Results: mean nearest-neighbour distance and Fermi velocity of crystals that contain nitrogen

The values of mean nearest-neighbour distance and Fermi velocity shown here for 12 crystals that contain nitrogen come from HSE06 calculations carried out in the unnamed plane-wave code.

| crystal | structure | mean nearest-neighbour distance (Å) | mean Fermi velocity (×10⁵ m/s) |
|---|---|---|---|
| LaN2 | I4/mmm | 1.6798 | 5.676 |
| AlWN2 | P3m1 | 1.8875 | 2.795 |
| ZrCuN2 | P3m1 | 2.0273 | 3.110 |
| ZrTaCN | R3m | 2.2252 | 8.706 |
| ZrNbN2 | P4/mmm | 2.2349 | 9.674 |
| ScHfN2 | R-3m | 2.2458 | 9.842 |
| Ti2AlN | R-3m | 2.2592 | 4.379 |
| HfN | rock salt | 2.2604 | 12.404 |
| Zr2N | CdI2 type | 2.2662 | 3.401 |
| Zn2InN | R-3m | 2.3533 | 6.053 |
| Zr2AlN | R-3m | 2.4380 | 5.672 |
| InCd2N | R-3m | 2.5453 | 6.786 |

The mean nearest-neighbour distance is largest for InCd2N and smallest for LaN2, at 2.5453 Å and 1.6798 Å respectively. There is no clear trend linking the Fermi velocity to the mean nearest-neighbour distance in this set. LaN2 and Zr2AlN have almost the same Fermi velocity (5.676 ×10⁵ m/s and 5.672 ×10⁵ m/s), but their mean nearest-neighbour distance differs clearly: 1.6798 Å against 2.4380 Å.